Calculated minimum optical phonon frequency, density of states near the Fermi level, formation energy and maximum zone-centre phonon frequency without LO shift of crystals that contain titanium

For 11 crystals that contain titanium we calculated the minimum optical phonon frequency, density of states near the Fermi level, formation energy and maximum zone-centre phonon frequency without LO shift with PBE, using the unnamed code. The results are collected in the table below.

\begin{tabular}{lrrrr}
\hline
crystal & min. optical phonon at Γ (cm⁻¹) & DOS within 0.2 eV of the Fermi level (states/eV per atom) & formation energy (eV/atom) & max. phonon at Γ, no LO shift (cm⁻¹) \\
\hline
TiNb3C2N2 (P-6m2) & 106.61 & 0.43 & -0.9413 & 712.2 \\
KTi2FeO6 (P4/mmm) & -273.86 & 0.18 & -2.0697 & 759.2 \\
Ti2N (rutile) & 75.24 & 0.50 & -1.3188 & 628.1 \\
TiMn2Mo (Heusler) & 222.75 & 0.36 & -0.2168 & 275.0 \\
TiNb3N4 (P-6m2) & 123.27 & 0.35 & -1.2025 & 605.1 \\
TiWO4 (I-4m2) & 112.97 & 0.34 & -2.3638 & 608.1 \\
HfTi2VSi4 (Pmmm) & -34.59 & 0.60 & -0.4206 & 378.8 \\
Ti2AlGa (Pmmm) & 143.75 & 0.83 & -0.4407 & 308.2 \\
CaTiTeO2 (P3m1) & 103.39 & 0.24 & -2.2553 & 549.4 \\
Hf3Ti2N5 (C2/m) & 106.34 & 0.40 & -1.6623 & 567.2 \\
Ti2CrB2 (P4/mbm) & 179.38 & 0.57 & -0.6637 & 717.0 \\
\hline
\end{tabular}

TiMn2Mo shows the highest formation energy (-0.2168 eV/atom) and TiWO4 the lowest (-2.3638 eV/atom). Broadly speaking, the formation energy follows the density of states near the Fermi level: where one is higher, the other is usually higher. Ti2N and TiMn2Mo depart from this pattern: with 0.50 states/eV per atom against 0.36 states/eV per atom, Ti2N has the higher density of states near the Fermi level, yet its formation energy of -1.3188 eV/atom is lower than the -0.2168 eV/atom found for TiMn2Mo. Separating the table into the 3 crystals that contain oxygen and the others gives mean formation energies of -2.2296 eV/atom and -0.8583 eV/atom respectively. Negative entries in the table denote imaginary phonon frequencies, which indicate that the structure is not stable in this form.